This section reports band gap, ionisation energy and electron affinity of 18 films with (001) faces, computed with HSE06 in VASP 6.6.1. The input structures were relaxed with PBEsol prior to this work.

```
crystal,crystal structure,film,band gap (eV),ionisation energy (eV),electron affinity (eV)
NbInO4(001),P2/c,5.1 Å,4.238,8.014,3.776
TiGeO4(001),P2_1/c,9.8 Å,3.743,7.957,4.214
TiO2(001),Pbcn,7.3 Å,3.625,7.642,4.016
KF(001),rock salt,21.3 Å,6.738,7.555,0.817
SiGe2F(001),–,"10 Å, H-capped, F at the surface",1.399,7.446,6.047
SiGeN2O(001),P2_1,14.4 Å,4.251,7.425,3.173
KCl(001),rock salt,9.4 Å,6.190,7.199,1.010
HfTiO4(001),P2/c,10.1 Å,3.708,7.015,3.306
CsRbCl2(001),–,"14 Å, Rb at the surface",5.876,6.993,1.117
CsTlCl2(001),–,"14 Å, Tl at the surface",4.516,6.830,2.314
SnF2(001),P4_12_12,8.2 Å,4.643,6.414,1.771
LiInCl2(001),–,"9 Å, Li at the surface",3.183,6.325,3.143
HfO2(001),rutile,8.0 Å,4.553,6.270,1.717
TaCuS3(001),Pnma,17.5 Å,1.213,6.174,4.962
CsI(001),rock salt,7.6 Å,4.914,6.156,1.242
PtSnS(001),P2_13,12.2 Å,0.366,4.759,4.393
Sc3In2N5(001),–,"11 Å, In at the surface",1.103,4.361,3.258
Li4NF(001),I4_1/a,4.9 Å,1.515,3.014,1.499
```

A larger electron affinity mostly goes with a smaller band gap in this set. The tendency does not hold for NbInO4(001) compared with Li4NF(001). With a larger electron affinity (3.776 eV, against 1.499 eV for Li4NF(001)), NbInO4(001) has a larger band gap, 4.238 eV against 1.515 eV. A similar electron affinity does not imply a similar band gap: HfTiO4(001) and Sc3In2N5(001) have electron affinities of 3.306 eV and 3.258 eV, but band gaps of 3.708 eV and 1.103 eV.